### Computed elastic constant C12 and Young's modulus for crystals of three elements

The table we put together listed the elastic constant C12 and Young's modulus of 18 crystals of three elements, all calculated with GFN1-xTB in tblite.

| crystal | C12 (GPa) | Young's modulus (GPa) |
|---|---|---|
| GeSnC14 (P-4m2) | 158 | 567.4 |
| Si4SnC3 (P3m1) | 75 | 165.3 |
| FeB3N4 (P-6m2) | 379 | 120.5 |
| WSeS (P6_3mc) | 29 | 97.4 |
| WSeS (P-6m2) | 30 | 97.1 |
| Al2GaP3 (P3m1) | 42 | 92.1 |
| Al5P4N (R3m) | 53 | 90.4 |
| Si8Ge3Sn (P3m1) | 50 | 90.1 |
| Ga7As2P5 (R3m) | 44 | 89.7 |
| Ga2In3P5 (R3m) | 48 | 79.9 |
| AlIn3P4 (P-4m2) | 46 | 69.3 |
| In4P3N (P-43m) | 55 | 66.0 |
| Si3Ge2Sn3 (R3m) | 49 | 62.6 |
| Ga3InAs4 (P-4m2) | 35 | 62.2 |
| CuAg3I4 (R-3m) | 47 | 50.9 |
| SiGe4Sn5 (R3m) | 48 | 50.6 |
| Ge5Sn2C (P3m1) | 78 | 41.8 |
| TaSi3Ge4 (P-4m2) | 51 | 31.6 |

Looking down the Young's modulus column, GeSnC14 came out on top with 567.4 GPa, while TaSi3Ge4 was at the other end with 31.6 GPa. Here elastic constant C12 did not follow Young's modulus in either direction in any clear way. Among the 3 crystals that contain carbon, the average Young's modulus was 258.2 GPa, against 76.7 GPa among all the others.